A table of minimum direct gaps for crystals that contain scandium

For 13 crystals that contain scandium, the table gives the minimum direct gaps. These are calculated values, obtained with optB88-vdW in CP2K. The crystal structures were relaxed beforehand with r2SCAN. Note that the mean atomic mass comes from the formula alone, not from the calculations.

```json
[
  {"crystal": "Sc2AlN3", "structure": "I4/mmm", "minimum direct gap (eV)": 0.47, "mean atomic mass (u)": 26.49},
  {"crystal": "Sc3AlN4", "structure": "R-3m", "minimum direct gap (eV)": 1.55, "mean atomic mass (u)": 27.23},
  {"crystal": "Sc3AlN4", "structure": "P2_1/m", "minimum direct gap (eV)": 0.32, "mean atomic mass (u)": 27.23},
  {"crystal": "YSc2AlN4", "structure": "C2/m", "minimum direct gap (eV)": 1.27, "mean atomic mass (u)": 32.73},
  {"crystal": "Sc2GaN3", "structure": "I4/mmm", "minimum direct gap (eV)": 0.56, "mean atomic mass (u)": 33.61},
  {"crystal": "Sc5InN6", "structure": "C2/m", "minimum direct gap (eV)": 0.60, "mean atomic mass (u)": 35.30},
  {"crystal": "Sc4InN5", "structure": "I4/m", "minimum direct gap (eV)": 1.49, "mean atomic mass (u)": 36.47},
  {"crystal": "Rb2KScF6", "structure": "Fm-3m", "minimum direct gap (eV)": 6.61, "mean atomic mass (u)": 36.90},
  {"crystal": "Sc2InN3", "structure": "I4/mmm", "minimum direct gap (eV)": 0.62, "mean atomic mass (u)": 41.13},
  {"crystal": "Sc2GeS4", "structure": "I-4m2", "minimum direct gap (eV)": 1.00, "mean atomic mass (u)": 41.54},
  {"crystal": "YScInN3", "structure": "Imm2", "minimum direct gap (eV)": 1.57, "mean atomic mass (u)": 48.45},
  {"crystal": "KScHf2O6", "structure": "Amm2", "minimum direct gap (eV)": 3.60, "mean atomic mass (u)": 53.70},
  {"crystal": "Lu2YScO6", "structure": "R3", "minimum direct gap (eV)": 4.20, "mean atomic mass (u)": 57.98}
]
```

The minimum direct gap spans from 0.32 eV for Sc3AlN4 (P2_1/m) to 6.61 eV for Rb2KScF6. Crystals with a larger minimum direct gap mostly have a higher mean atomic mass as well, though the trend is not strict.

The trend does not hold for Sc3AlN4 (R-3m) and Sc2InN3. With 1.55 eV against 0.62 eV, Sc3AlN4 (R-3m) has the larger minimum direct gap, and still its mean atomic mass, at 27.23 u, is lower than that of Sc2InN3, at 41.13 u. Taking only the 9 crystals that contain nitrogen, the mean minimum direct gap is 0.94 eV. The remaining crystals average 3.85 eV. With almost equal minimum direct gap (1.55 eV for Sc3AlN4 (R-3m), 1.57 eV for YScInN3), these two still differ clearly in mean atomic mass: 27.23 u against 48.45 u.